Computed substitution energy and distance to the site's neighbours across point defects in crystals that contain germanium

This table covers 13 point defects in crystals that contain germanium. Their substitution energy and distance to the site's neighbours come from LDA calculations run in GPAW 26.7.0.

```
crystal,crystal structure,defect,substitution energy (eV),mean distance to neighbours (Å)
Si5GeN8,Pm,"C-doped, cell of 42 atoms",4.2,1.802
Si3Ge3N8,R3,"Al-doped, cell of 28 atoms",-1.2,1.837
Ge3N4,P31c,"O-doped, cell of 28 atoms",-0.6,1.910
GeSe,–,"C-doped, sheet, cell of 32 atoms",3.5,1.987
Si7Ge3,R3m,"B-doped, cell of 30 atoms",0.9,2.102
SiGe7,R3,"B-doped, cell of 32 atoms",0.6,2.109
Si11Ge,P3m1,"Co-doped, cell of 36 atoms",1.6,2.190
SrLi2GeS4,I-42m,"Ga-doped, +0.8% biaxial strain in the (001) plane, cell of 32 atoms",0.8,2.265
Ti4GeC3,P-43m,"As-doped, cell of 32 atoms",-1.8,2.387
SiGe9,R3m,"Ga-doped, cell of 30 atoms",0.1,2.414
Si7Ge,P-43m,"Sb-doped, cell of 32 atoms",0.8,2.550
WMoSi3Ge,P4mm,"Re-doped, cell of 24 atoms",0.6,2.608
Y2Ti2SiGe,P4mm,"Sn-doped, cell of 24 atoms",0.6,2.925
```

The distance to the site's neighbours ranges from 1.802 Å for C-doped Si5GeN8 to 2.925 Å for Sn-doped Y2Ti2SiGe. Across the table, the substitution energy says little about the distance to the site's neighbours. For the rest of the table the mean distance to the site's neighbours is 2.354 Å, compared with 1.850 Å for the 3 crystals that contain nitrogen.

The defects are neutral. Their energies refer to atoms exchanged with the pure elements.